## Computed surface energy and mean nearest-neighbour distance for films with (010) faces

For 11 films with (010) faces, the table lists surface energy and mean nearest-neighbour distance. These are calculated values, obtained with MACE-MPA-0 in MACE.

```
crystal         crystal structure    film  surface energy (J/m²)  mean nearest-neighbour distance (Å)
Sb4Te3Se3(010)               C2/m   4.1 Å                   0.13                               2.6779
LuYInNi2(010)                Amm2   5.7 Å                   1.19                               2.6147
WSiGe(010)                   Pmmn  16.1 Å                   1.65                               2.6073
Al3CoRhRu(010)               Amm2   6.2 Å                   2.17                               2.5215
VW2Si6(010)                  C2/m   4.5 Å                   1.82                               2.5131
Cu2SnS3(010)                   Cc  17.2 Å                   0.44                               2.3146
TaNb2N3(010)                 Amm2   4.4 Å                   2.57                               2.1026
Si6GeC(010)                    Cm   3.7 Å                   0.89                               2.0596
NbWB2(010)                   Amm2   4.8 Å                   3.31                               2.0506
NbAlO4(010)                  Cmmm   6.6 Å                   0.32                               1.9054
ZrGeO4(010)                P2_1/m   3.7 Å                   0.51                               1.8245
```

The mean nearest-neighbour distance does not follow the surface energy in any clear way in this set.